**Calculated formation energies for crystals that contain tungsten**

The table below gives the formation energies of 11 crystals that contain tungsten, calculated with PBE in CP2K 2026.2. The mean atomic mass comes from the formula of each crystal rather than from the calculations.

```
crystal	structure	mean atomic mass (u)	formation energy (eV/atom)
WTeO6	P4/mmm	50.9	-1.14
InCuW2O8	C2/c	56.2	-1.83
NbAlW3N5	P3m1	74.1	-0.44
TiTaWC3	I4mm	74.8	-0.58
WMo3N2	Imm2	83.3	-0.27
Ta2WN3	P-62m	98.0	-0.98
WSe3	P-42_1m	105.2	-0.02
CuW	Pmma	123.7	0.39
RuW	Fd-3m	142.5	0.14
ZrHfTi2W8	P3m1	153.0	-0.02
Hf6W6BiSb3	R3	171.8	0.17
```

Among these crystals, CuW has the highest formation energy (0.39 eV/atom) and InCuW2O8 the lowest (-1.83 eV/atom). Crystals with a higher mean atomic mass tend to have a higher formation energy as well. Compare Ta2WN3 with NbAlW3N5: the mean atomic mass is 98.0 u for Ta2WN3 and 74.1 u for NbAlW3N5, so Ta2WN3 has the higher mean atomic mass. Its formation energy, however, is lower, -0.98 eV/atom against -0.44 eV/atom.